Sheets that contain selenium: computed ionisation energy, minimum direct gap and electron affinity

Using GPAW at the LDA level, we obtain the ionisation energy, minimum direct gap and electron affinity of 11 sheets that contain selenium, listed in the table. We first relax all structures with rev-vdW-DF2 and then run the calculations on them.

\begin{tabular}{lrrrr}
\hline
crystal & form & ionisation energy (eV) & minimum direct gap (eV) & electron affinity (eV) \\
\hline
Ge2Sb2Se5 & single layer & 5.5 & 0.69 & 4.993 \\
PtSnP2Se6 & single layer & 5.7 & 0.95 & 4.710 \\
SnAsSe3 & single layer & 5.3 & 0.65 & 4.708 \\
PtSeS & single layer & 6.1 & 1.63 & 4.678 \\
PtSe2 & single layer & 5.9 & 1.47 & 4.638 \\
GeSnTeSe & 2 layers & 4.9 & 0.93 & 4.257 \\
MoSe2 & 2 layers & 5.4 & 1.46 & 4.242 \\
Ge3SnSe4 & 2 layers & 4.9 & 1.04 & 4.058 \\
WSe2 & 2 layers & 5.3 & 1.56 & 3.960 \\
Sn2TeSe & 2 layers & 4.5 & 0.61 & 3.897 \\
PbSe & 3 layers & 4.7 & 0.86 & 3.857 \\
\hline
\end{tabular}

Ge2Sb2Se5 has the largest electron affinity in the table (4.993 eV), and PbSe has the smallest electron affinity (3.857 eV). Crystals with a higher ionisation energy mostly have a larger electron affinity as well. A case that does not fit is the comparison of PtSeS (ionisation energy 6.1 eV, electron affinity 4.678 eV) with Ge2Sb2Se5 (ionisation energy 5.5 eV, electron affinity 4.993 eV), where the higher ionisation energy is accompanied by a smaller electron affinity. A further exception appears for PtSe2 and SnAsSe3. Although PtSe2 has the higher ionisation energy, with 5.9 eV against 5.3 eV for SnAsSe3, the calculation gives PtSe2 an electron affinity of 4.638 eV, which is smaller than the 4.708 eV of SnAsSe3.